Here are 14 point defects in crystals that contain copper, each with its density of states near the Fermi level, distance to the site's neighbours and change in volume per atom as calculated using r2SCAN+SOC in the unnamed plane-wave code.

| crystal | crystal structure | defect | DOS within 0.4 eV of the Fermi level (states/eV per atom) | mean distance to neighbours (Å) | change in volume (%) |
|---|---|---|---|---|---|
| Al2Cu | I4/mcm | 6.25% Sb | 0.286 | 3.00 | 2.90 |
| Cu2Sb | P4/nmm | 25% Pb | 0.297 | 2.80 | 1.20 |
| Cu3Ag3Sn2 | Pm | 16.7% Ni | 0.270 | 2.80 | -3.46 |
| CuAu | P4/mmm | Ag-doped, cell of 32 atoms | 0.270 | 2.75 | -0.02 |
| CuSn | NiAs type | Sb-doped, cell of 32 atoms | 0.312 | 2.69 | 0.22 |
| Cu3Pd | Cu3Au type | 8.33% Au | 0.337 | 2.67 | 3.17 |
| TiAlCu2 | Heusler | Cd-doped, cell of 32 atoms | 0.400 | 2.67 | 1.05 |
| Cu3Au | Cu3Au type | In-doped, cell of 32 atoms | 0.299 | 2.67 | 0.81 |
| CuPd | CsCl type | Sn-doped, cell of 32 atoms | 0.520 | 2.64 | 1.81 |
| Cu3Pt | Cu3Au type | Au-doped, cell of 32 atoms | 0.387 | 2.63 | 0.47 |
| Nb2Al3Cu | P6_3/mmc | 25% Pd | 0.345 | 2.52 | 0.90 |
| Al3Cu2 | P-3m1 | Si-doped, cell of 30 atoms | 0.242 | 2.46 | -0.27 |
| LaCuO3 | R-3c | Zn-doped, cell of 40 atoms | 0.239 | 2.02 | 0.60 |
| SrCuO2 | P4/mmm | Ga-doped, cell of 32 atoms | 0.153 | 1.92 | 0.79 |

In this table, the change in volume per atom does not rise or fall in any consistent way with the distance to the site's neighbours. The distance to the site's neighbours of Sb-doped CuSn (2.69 Å) is close to that of Cu3Pd with 8.33% Au (2.67 Å), but the change in volume per atom is not: 0.22 % for Sb-doped CuSn, 3.17 % for Cu3Pd with 8.33% Au. No crystal in the table has a distance to the site's neighbours above that of Al2Cu with 6.25% Sb, which comes to 3.00 Å, and none falls below that of Ga-doped SrCuO2, at 1.92 Å.